# Results for crystals that contain oxygen: formation energy, elastic constant C12 and transverse speed of sound

Below are calculated values for 17 crystals that contain oxygen. The table gives the formation energy, elastic constant C12 and transverse speed of sound, computed with r2SCAN in the unnamed plane-wave code.

```
crystal                structure  formation energy (eV/atom)  C12 (GPa)  transverse speed of sound (km/s)
Lu3AlO6                      R-3                      -3.714      109.8                             3.042
LaYAl2O6                  P4/mmm                      -3.566      140.3                             4.932
Sc2ZnO4                   spinel                      -3.192      123.6                             4.274
BaNb2O6                    P-31m                      -3.106      122.6                             2.677
Mg4HfSiO8                  F-43m                      -3.105      121.8                             3.935
CaHf2PbO6                 P4/mmm                      -3.099       84.1                             3.295
Sr3TaGa3Si2O14              P321                      -2.926       68.1                             3.151
NbPO5                     P4/nmm                      -2.692       68.1                             3.911
Sc2InCuO4                  P-6m2                      -2.656       68.1                             3.385
HfTiPb2O6                   P4mm                      -2.652       82.2                             2.374
Mg2SiSnO6                     R3                      -2.598      142.7                             4.601
CaGeO3          cubic perovskite                      -2.423      127.6                             5.151
MoO3                      P4/nmm                      -2.041      147.4                             4.165
Li2NbBiO6                    R-3                      -2.037       57.5                             3.716
AgNbO3                     Fd-3m                      -2.008      101.6                             3.205
GeO2                       I-42d                      -1.745       -7.3                             2.289
AlGaO3          cubic perovskite                      -1.688      138.5                             3.875
```

Of all crystals in the table, MoO3 has the highest elastic constant C12 and GeO2 the lowest. In general, a higher transverse speed of sound goes with a higher elastic constant C12. An exception to the trend: NbPO5 has a higher transverse speed of sound than BaNb2O6 (3.911 km/s against 2.677 km/s), but a lower elastic constant C12 (68.1 GPa against 122.6 GPa).